This brief covers 11 crystals that contain silver. The mean nearest-neighbour distance and density in the table come from my r2SCAN+rVV10 calculations in the unnamed plane-wave code.

```
crystal,mean nearest-neighbour distance (Å),density (g/cm³)
InAg2 (Cmcm),2.916,9.88
Ag2Sn (Cmcm),2.908,9.50
In4Ag3Bi (Pm),2.862,8.80
GaCu2Ag4Sn (Amm2),2.752,9.64
InAgSe2 (I-42d),2.608,5.73
NiCuAgSn (R3m),2.565,9.70
KMnAgCl6 (P312),2.420,2.86
Ag2ReCl6 (R-3),2.405,5.03
AlGaAg2S4 (I-42m),2.337,4.35
Cs4AgAu3O4 (Fmm2),2.334,6.87
AgBiP2Se6 (R-3),2.328,5.52
```

InAg2 has the largest mean nearest-neighbour distance here (2.916 Å), while AgBiP2Se6 has the smallest (2.328 Å). On the whole, the density follows the mean nearest-neighbour distance: a larger mean nearest-neighbour distance mostly comes with a higher density. I note an exception in In4Ag3Bi and NiCuAgSn. The mean nearest-neighbour distance is 2.862 Å for In4Ag3Bi and 2.565 Å for NiCuAgSn, and the density is 8.80 g/cm³ and 9.70 g/cm³, so the density of In4Ag3Bi is lower.